# Lattice parameter a, density of states near the Fermi level and density of crystals of the WC type, computed values

The lattice parameter a, density of states near the Fermi level and density of the 11 crystals of the WC type in the following table are calculated values, obtained with vdW-DF-cx as implemented in SIESTA 5.4.2. The column of mean atomic masses is taken from the formulas and does not come from the calculations.

\begin{tabular}{lrrrr}
\hline
crystal & a (Å) & DOS within 0.2 eV of the Fermi level (states/eV per atom) & mean atomic mass (u) & density (g/cm³) \\
\hline
InP & 3.819 & 0.50 & 72.90 & 5.5 \\
NbAs & 3.405 & 0.20 & 83.91 & 8.0 \\
NbS & 3.278 & 0.61 & 62.48 & 6.7 \\
MoP & 3.224 & 0.39 & 63.46 & 7.3 \\
HfAl & 3.031 & 1.09 & 102.74 & 8.9 \\
NbN & 2.944 & 0.12 & 53.46 & 8.2 \\
WN & 2.853 & 0.50 & 98.92 & 16.1 \\
RuMo & 2.752 & 0.90 & 98.51 & 11.3 \\
IrRu & 2.717 & 0.90 & 146.64 & 17.6 \\
CuIr & 2.658 & 1.16 & 127.88 & 16.1 \\
LiIr & 2.649 & 0.65 & 99.58 & 12.5 \\
\hline
\end{tabular}

The lattice parameter a and the density tend to move in opposite directions: where the lattice parameter a is larger, the density is mostly lower. The tendency does not hold for every pair. IrRu has the larger lattice parameter a (2.717 Å against 2.649 Å for LiIr), yet its density of 17.6 g/cm³ is higher than that of LiIr, at 12.5 g/cm³. For the 3 crystals that contain iridium, the mean lattice parameter a comes to 2.675 Å, and for the others to 3.163 Å.